Table entries give the ionisation energy, minimum direct gap and electron affinity for 16 films with (0001) faces. These values come from HSEsol calculations carried out in VASP. Each crystal structure had first been relaxed using PBE.

```
crystal           crystal structure                              film  ionisation energy (eV)  minimum direct gap (eV)  electron affinity (eV)
GeO2(0001)                   P3_121                            11.6 Å                     9.8                     5.33                    4.66
SiO2(0001)                   P3_121                             9.2 Å                     9.7                     5.35                    4.36
MgZnSn2O6(0001)                   –           10 Å, Zn at the surface                     8.2                     4.08                    4.09
Al2O3(0001)                    R-3c                             8.8 Å                     7.9                     6.33                    1.58
MgSnO3(0001)                      –           10 Å, Mg at the surface                     7.4                     4.59                    2.91
Si3N4(0001)                  P6_3/m                             5.9 Å                     7.0                     3.54                    3.51
MgCdSn2O6(0001)                   –           10 Å, Cd at the surface                     6.9                     3.56                    3.33
Sn3N4(0001)                  P6_3/m                             6.9 Å                     6.6                     1.16                    5.49
Cu6Ag2SO3(0001)                   –            12 Å, S at the surface                     6.3                     2.22                    4.12
Cu6Ag2SeO3(0001)                  –           12 Å, Se at the surface                     6.0                     2.18                    3.89
Te(0001)                     P3_121                             6.0 Å                     6.0                     1.22                    5.24
Rh2S3(0001)                    R-3c                             7.9 Å                     5.7                     1.13                    4.94
TlMo3Te3(0001)               P6_3/m                             9.2 Å                     4.9                     0.48                    4.38
CaMgSn2O6(0001)                   –           10 Å, Ca at the surface                     4.8                     3.93                    0.98
Ge(0001)                   P6_3/mmc                  13.3 Å, H-capped                     4.8                     0.71                    4.07
Ge4H(0001)                        –  13 Å, H-capped, H at the surface                     4.7                     0.55                    4.13
```

The minimum direct gap and the ionisation energy tend to increase together. The tendency does not hold for CaMgSn2O6(0001) and Sn3N4(0001): CaMgSn2O6(0001) has the larger minimum direct gap, 3.93 eV against 1.16 eV, but a lower ionisation energy, 4.8 eV against 6.6 eV.